**A table of point defects in crystals that contain tellurium with their maximum gap near the Fermi level and defect formation energy**

This table holds calculated maximum gap near the Fermi level and defect formation energy for 17 point defects in crystals that contain tellurium. The method was PBE, run in VASP.

| crystal | crystal structure | defect | max. gap near the Fermi level (eV) | defect formation energy (eV) |
|---|---|---|---|---|
| LiSbTe2 | R-3m | Li vacancy, −1% biaxial strain in the (0001) plane, cell of 27 atoms | 0.81 | 1.6 |
| ZnCdTe2 | P3m1 | Te interstitial, cell of 37 atoms | 0.46 | 1.6 |
| Bi2Sb2Te3Se3 | – | Te-on-Se antisite (next to 3 Bi and 3 Sb), sheet, cell of 20 atoms | 0.82 | 0.3 |
| GeSb2Te4 | – | Sb vacancy (site 1 of 2), sheet, cell of 27 atoms | 0.52 | 1.0 |
| InBi2SbTe3Se3 | – | Se-on-Te antisite (next to 1 Bi and 2 In), sheet, cell of 20 atoms | 0.64 | -0.3 |
| Zn2TeSe | P3m1 | Te vacancy, cell of 35 atoms | 0.78 | 2.6 |
| GaTe | – | Te-on-Ga antisite, sheet, cell of 36 atoms | 0.45 | 1.7 |
| Ga7Te10 | R32 | Te vacancy (site 1 of 5), cell of 33 atoms | 0.58 | 1.6 |
| Zn3Te2Se | P3m1 | Se interstitial, cell of 25 atoms | 0.80 | 1.6 |
| MgTe | rock salt | Mg vacancy, cell of 53 atoms | 0.56 | 0.9 |
| MgCd3Te4 | P3m1 | Cd-on-Mg antisite, cell of 32 atoms | 0.88 | 0.8 |
| Li2AlGaTe4 | I-4 | Al-on-Ga antisite, cell of 32 atoms | 1.77 | -0.4 |
| CaTe | rock salt | Ca vacancy, cell of 31 atoms | 1.65 | 1.9 |
| Mg2Cd3Te5 | R3m | Te vacancy (site 2 of 5), cell of 29 atoms | 0.95 | 3.2 |
| Sn2TeS3 | Ima2 | S interstitial, cell of 25 atoms | 0.22 | 0.5 |
| CdTe | zinc blende | Te interstitial, cell of 33 atoms | 0.38 | 2.6 |
| BiSbTe2Se | – | Se vacancy (next to 2 Bi and 4 Sb), sheet, cell of 19 atoms | 0.38 | 1.8 |

The Al-on-Ga antisite in Li2AlGaTe4 has the largest maximum gap near the Fermi level in the table, at 1.77 eV. The S interstitial in Sn2TeS3 has the smallest maximum gap near the Fermi level, at 0.22 eV. Knowing the defect formation energy of a crystal here does not help to guess its maximum gap near the Fermi level.

Each defect carries no charge. The energies assume atoms are exchanged with the pure elements.